Computed values for crystals that contain strontium: volume per atom, formation energy, band gap and density

For 12 crystals that contain strontium, the volume per atom, formation energy, band gap and density were calculated with PBEsol, using CP2K 2026.2, and are collected in the table below.

| crystal | structure | volume per atom (Å³) | formation energy (eV/atom) | band gap (eV) | density (g/cm³) |
|---|---|---|---|---|---|
| SrP2C | R-3m | 29.997 | 0.01 | 0.7 | 2.2 |
| SrCd4Ir | Pmma | 23.228 | -0.12 | 0.0 | 8.7 |
| SrMgS2 | P4/mmm | 22.899 | -1.64 | 1.5 | 3.2 |
| SrAl4 | I4/mmm | 22.162 | -0.22 | 0.0 | 2.9 |
| SrCu2Si2 | I4/mmm | 16.993 | -0.39 | 0.0 | 5.3 |
| Ba3SrNb2O9 | P-3m1 | 15.723 | -2.98 | 2.9 | 5.8 |
| SrAl2Ge2O8 | P-3 | 14.912 | -2.43 | 3.6 | 3.6 |
| Ba3SrRu2O9 | P-3m1 | 14.474 | -2.12 | 0.0 | 6.5 |
| Sr4HfNb3O12 | P-1 | 13.195 | -3.07 | 0.0 | 6.3 |
| SrCaNb2O6 | P4/mmm | 13.001 | -2.87 | 0.0 | 5.2 |
| Sr2TiIrO6 | I4/m | 12.006 | -2.54 | 0.0 | 7.1 |
| SrCaTi2O6 | Imm2 | 11.586 | -3.26 | 2.1 | 4.6 |

- The largest volume per atom belongs to SrP2C, at 29.997 Å³. The smallest volume per atom belongs to SrCaTi2O6, at 11.586 Å³.
- The formation energy mostly follows the volume per atom: crystals with a larger volume per atom generally show a higher formation energy.
- An exception can be seen in Ba3SrNb2O9 and Ba3SrRu2O9. With a volume per atom of 15.723 Å³ against 14.474 Å³, Ba3SrNb2O9 has the larger volume per atom, and still its formation energy is lower: -2.98 eV/atom against -2.12 eV/atom for Ba3SrRu2O9.
- Compare SrCd4Ir and SrMgS2. With a volume per atom of 23.228 Å³ and 22.899 Å³, they are almost alike in this respect, yet the formation energy is -0.12 eV/atom for SrCd4Ir and -1.64 eV/atom for SrMgS2.